Calculated values: minimum direct gap and effective electron mass of crystals that contain iodine

Listed here are the minimum direct gap and effective electron mass of 7 crystals that contain iodine. Each value was computed with PBE+D3 in GPAW 26.7.0. The geometries come from an earlier relaxation with PBE+D3(BJ).

```
crystal  structure  minimum direct gap (eV)  electron mass (mₑ)
BeI2          Ibam                     4.00               0.938
LuTlPI         R3m                     2.31               0.588
BiSbI6          R3                     2.16               0.504
CdHgI4       P-4m2                     1.51               0.228
Ag4I3Cl       P3m1                     1.11               0.238
Ag3AuI4       P3m1                     1.01               0.192
Zn2PI          R3m                     0.81               0.161
```

The minimum direct gap is largest for BeI2 (4.00 eV) and smallest for Zn2PI (0.81 eV). A larger minimum direct gap goes with a larger effective electron mass in most cases here. An exception is CdHgI4. It has a larger minimum direct gap than Ag4I3Cl (1.51 eV and 1.11 eV), yet a smaller effective electron mass (0.228 mₑ and 0.238 mₑ).